# Overview of net spin moments per atom for crystals that contain chromium

For 11 crystals that contain chromium we calculated the net spin moments per atom with r2SCAN in VASP, and the results are in the table below. All geometries were relaxed with PBE+U beforehand. The mean atomic mass column is taken from the formula rather than from the calculations.

```
crystal    structure  net moment per atom (μB)  mean atomic mass (u)
Ca3CrInO6       R-3c                      0.00                 34.82
CrPbO4        P2_1/c                      0.00                 53.87
BaCr2B2O7         C2                      0.00                 31.24
CaMnCrO4      Pmn2_1                      0.00                 30.14
LiCrRhO4        Imma                      0.29                 32.26
SrCrInF6       P-31c                      0.33                 40.94
YCrSeO6        P-31c                      0.33                 35.10
CaCrO3          Pnma                      0.40                 28.01
Na2CrAgO3        P-1                      0.43                 36.26
NaCr2O4         Pnma                      0.71                 27.28
SrCr4O8         R-3m                      0.77                 32.58
```

We see no clear connection between the net spin moment per atom and the mean atomic mass here.